# Oxygen vacancies: defect formation energy, maximum shift of a host atom and outward shift of the neighbours

Below are the defect formation energy, maximum shift of a host atom and outward shift of the neighbours for 10 oxygen vacancies. All values were calculated with MACE-MPA-0 using MACE.

```
crystal    crystal structure                                      defect  defect formation energy (eV)  max. shift of a host atom (Å)  mean outward shift of neighbours (Å)
Be5SO4                   R3m   O vacancy (site 3 of 4), cell of 39 atoms                          8.08                          0.231                                 0.215
MgGa2O4                  R3m   O vacancy (site 2 of 4), cell of 27 atoms                          5.71                          0.707                                -0.056
NbO2                  I4_1/a   O vacancy (site 1 of 2), cell of 23 atoms                          5.17                          0.100                                -0.032
Sc2AsPO8               I-4m2   O vacancy (next to 1 P), cell of 47 atoms                          4.52                          0.205                                -0.058
AlGaIn2O6                 Cm   O vacancy (site 2 of 6), cell of 29 atoms                          4.40                          0.887                                 0.767
Nb2O5                   C2/c  O vacancy (next to 2 Nb), cell of 27 atoms                          4.16                          0.335                                 0.297
SnO2                    Pbcn                 O vacancy, cell of 47 atoms                          4.10                          0.155                                 0.059
Cd2SnO4                 Pbam   O vacancy (4-fold site), cell of 27 atoms                          3.90                          0.189                                 0.106
Ga2CO                   P3m1                 O vacancy, cell of 35 atoms                          3.60                          0.238                                -0.134
TiSnPb2O6               Pmm2   O vacancy (site 4 of 5), cell of 29 atoms                          3.15                          0.513                                -0.103
```

The maximum shift of a host atom ranges from 0.100 Å for the O vacancy in NbO2 to 0.887 Å for the O vacancy in AlGaIn2O6. In this table, no clear link between the outward shift of the neighbours and the maximum shift of a host atom can be seen. A mean maximum shift of a host atom of 0.611 Å is found for the 3 crystals that contain gallium, and one of 0.247 Å for the others.

Defect energies in this section assume neutral defects and atoms exchanged with the pure elements.